The density of states near the Fermi level and lattice parameter a in this table come from PBE calculations in CP2K and cover 14 crystals of space group P4/nmm that contain germanium. The mean atomic mass needs no calculation and follows directly from each formula.

\begin{tabular}{lrrr}
\hline
crystal & DOS within 0.2 eV of the Fermi level (states/eV per atom) & mean atomic mass (u) & a (Å) \\
\hline
NaAlGe & 0.15 & 40.9 & 4.201 \\
NiPdGe & 0.18 & 79.2 & 3.657 \\
ZrGeSb & 0.36 & 95.2 & 3.866 \\
CaNiGeH & 0.37 & 43.1 & 4.013 \\
TaRuGe & 0.47 & 118.2 & 3.821 \\
TaPtGe & 0.66 & 149.6 & 3.962 \\
TaPdGe & 0.67 & 120.0 & 3.903 \\
PdIrGe & 0.70 & 123.8 & 3.897 \\
TaNiGe & 0.78 & 104.1 & 3.848 \\
IrMoGe & 0.84 & 120.3 & 3.790 \\
NiIrGe & 0.96 & 107.8 & 3.643 \\
IrOsGe & 1.04 & 151.7 & 3.907 \\
YTiGe & 1.04 & 69.8 & 4.074 \\
IrRuGe & 1.41 & 122.0 & 3.879 \\
\hline
\end{tabular}

I looked for a link between mean atomic mass and lattice parameter a here and did not find a clear one. I find a steady rise in lattice parameter a along TaNiGe 3.848 Å, TaPdGe 3.903 Å, TaPtGe 3.962 Å, as one element moves down its group.